For 13 crystals of space group Pm I calculated the density and volume per atom with PBE+D3(BJ), using VASP, and collected the results in the table below.

\begin{tabular}{lrr}
\hline
crystal & density (g/cm³) & volume per atom (Å³) \\
\hline
Re2W2TeSe7 & 9.768 & 20.12 \\
Pt2Se3S & 9.513 & 19.18 \\
TaWSe3S & 8.764 & 20.01 \\
TaWTe2S2 & 8.516 & 22.23 \\
Ta2W2Se3S5 & 8.186 & 19.05 \\
W4SeS7 & 8.108 & 17.73 \\
TiMo3Te8 & 7.780 & 24.13 \\
Hf4Te2Se3S3 & 7.245 & 24.87 \\
ZrHfTe3Se3 & 7.161 & 25.78 \\
Bi2Sb6Te10SeS & 6.845 & 30.75 \\
TaMo3Se3S5 & 6.464 & 18.54 \\
Sn2I3Br3 & 4.868 & 36.58 \\
Li2H2SO & 1.694 & 10.45 \\
\hline
\end{tabular}

If you sort by density, Re2W2TeSe7 comes out on top with 9.768 g/cm³ and Li2H2SO at the bottom with 1.694 g/cm³. Volume per atom and density don't seem to be connected in any obvious way here. Remember that density is set by mass and volume alone. Dividing the mean atomic mass (u) by the volume per atom (Å³) and multiplying by 1.6605 gives the density in g/cm³. The mean density is 8.006 g/cm³ for the 9 crystals that contain selenium and 5.715 g/cm³ for all the others.